### Films with (110) faces that contain oxygen, calculated mean nearest-neighbour distance, electron affinity and minimum direct gap

The following mean nearest-neighbour distance, electron affinity and minimum direct gap values were obtained from GPAW 26.7.0 calculations with PBE. The set comprised 15 films with (110) faces that contain oxygen.

| crystal | crystal structure | film | mean nearest-neighbour distance (Å) | electron affinity (eV) | minimum direct gap (eV) |
|---|---|---|---|---|---|
| HfSiO4(110) | I4_1/amd | 7.0 Å | 1.7397 | 3.61 | 4.21 |
| SiO2(110) | I-4 | 12.5 Å | 1.6161 | 4.35 | 3.79 |
| CdPdO2(110) | Pmna | 5.3 Å | 2.0345 | 4.42 | 0.79 |
| TiO2(110) | I4_1/amd | 6.7 Å | 1.8588 | 4.34 | 2.21 |
| BiVO4(110) | I4_1/amd | 7.8 Å | 1.8311 | 5.32 | 2.16 |
| In2Ge2O7(110) | C2/m | 5.3 Å | 1.8523 | 5.82 | 1.69 |
| HfO2(110) | I4_1/amd | 4.2 Å | 1.9753 | 2.59 | 2.76 |
| SiGeO4(110) | C222_1 | 10.1 Å | 1.6782 | 4.52 | 3.93 |
| MgCdO2(110) | P4/mmm | 4.6 Å | 2.1620 | 3.82 | 2.01 |
| SnSiO4(110) | I4_1/amd | 4.6 Å | 1.7553 | 6.09 | 1.79 |
| Al2O3(110) | C2/m | 8.6 Å | 1.7791 | 3.28 | 3.23 |
| BaSrO2(110) | P4/mmm | 5.4 Å | 2.4772 | 1.22 | 1.64 |
| Ba2YTaO6(110) | Fm-3m | 6.0 Å | 2.1223 | 2.84 | 2.17 |
| CdO(110) | zinc blende | 10.9 Å | 2.1686 | 5.20 | 0.47 |
| MgZnO2(110) | P4/mmm | 6.4 Å | 2.1298 | 3.44 | 2.46 |

As a rule, where the minimum direct gap was larger, the mean nearest-neighbour distance was smaller. Against the tendency, HfO2(110) shows a larger minimum direct gap than SnSiO4(110) (2.76 eV vs. 1.79 eV), while its mean nearest-neighbour distance is larger (1.9753 Å vs. 1.7553 Å). The mean nearest-neighbour distance ranged from 1.6161 Å for SiO2(110) to 2.4772 Å for BaSrO2(110).